This table covers 7 films that contain zirconium. The columns give work function, surface energy, density of states near the Fermi level and mean nearest-neighbour distance, calculated with PBEsol in VASP.

```
crystal	crystal structure	film	work function (eV)	surface energy (J/m²)	DOS within 0.2 eV of the Fermi level (states/eV per atom)	mean nearest-neighbour distance (Å)
ZrTaC2(11-20)	R-3m	8.0 Å	3.66	3.5	0.29	2.17
ZrSi(110)	NiAs type	9.6 Å	4.41	1.4	0.40	2.67
Zr2SnC(11-20)	P6_3/mmc	8.4 Å	3.53	2.1	0.50	2.41
ZrAs(11-20)	P6_3/mmc	5.7 Å	4.04	1.6	0.50	2.59
ZrTiSi4(010)	Amm2	7.2 Å	4.40	2.1	0.65	2.49
ZrWC(11-20)	P3m1	7.8 Å	3.38	2.9	0.70	2.11
MgZrInRu(110)	P4mm	6.9 Å	4.24	1.5	0.79	2.75
```

Where the mean nearest-neighbour distance is larger, the surface energy is mostly lower. ZrTaC2(11-20) does not follow this. Its mean nearest-neighbour distance is larger than that of ZrWC(11-20), 2.17 Å against 2.11 Å. Yet its surface energy is higher: 3.5 J/m² against 2.9 J/m². MgZrInRu(110) has the largest mean nearest-neighbour distance in the table, 2.75 Å. The smallest mean nearest-neighbour distance belongs to ZrWC(11-20), with 2.11 Å.